Calculated values of electron affinity and band gap follow for 14 films with (11-20) faces. Method: HSE06. Program: VASP. The structures used here were relaxed in advance at the PBEsol level.

| crystal | crystal structure | film | electron affinity (eV) | band gap (eV) |
|---|---|---|---|---|
| KScO2(11-20) | R-3m | 6.4 Å | 1.1 | 3.89 |
| CdSe(11-20) | wurtzite | 8.6 Å | 3.9 | 2.50 |
| AlGaSbP(11-20) | P3m1 | 16.4 Å | 3.8 | 1.10 |
| Ge(11-20) | P6_3/mmc | 12.0 Å, H-capped | 3.3 | 1.48 |
| SiGe(11-20) | P3m1 | 3.9 Å, H-capped | 2.6 | 2.88 |
| AlGaInSb3(11-20) | P3m1 | 4.4 Å | 3.5 | 1.79 |
| Mg3Te2S(11-20) | P-3m1 | 6.0 Å | 4.2 | 0.68 |
| HgZnTe2(11-20) | R3m | 8.9 Å | 3.7 | 1.84 |
| HgCdTe2(11-20) | – | 9 Å, Te at the surface | 3.9 | 1.64 |
| LiNbO3(11-20) | R3c | 5.1 Å | 2.4 | 5.00 |
| Si(11-20) | P6_3/mmc | 5.7 Å, H-capped | 2.7 | 2.95 |
| ZnBeS2(11-20) | R3m | 9.0 Å | 3.2 | 3.70 |
| Al2AsP(11-20) | R3m | 17.8 Å | 4.3 | 1.65 |
| LiAgCl2(11-20) | R3m | 8.0 Å | 3.2 | 4.36 |

Broadly, as the electron affinity rises here, the band gap falls. CdSe(11-20) and Ge(11-20) are an exception. The electron affinity of CdSe(11-20), 3.9 eV, exceeds that of Ge(11-20), 3.3 eV, yet the band gap of CdSe(11-20) is larger: 2.50 eV against 1.48 eV. The same holds for Al2AsP(11-20) compared with AlGaSbP(11-20). The electron affinity of Al2AsP(11-20), 4.3 eV, is larger than the 3.8 eV of AlGaSbP(11-20), yet its band gap, 1.65 eV, is larger than 1.10 eV. The 3 crystals that contain tellurium have a mean band gap of 1.39 eV. The others average 2.85 eV.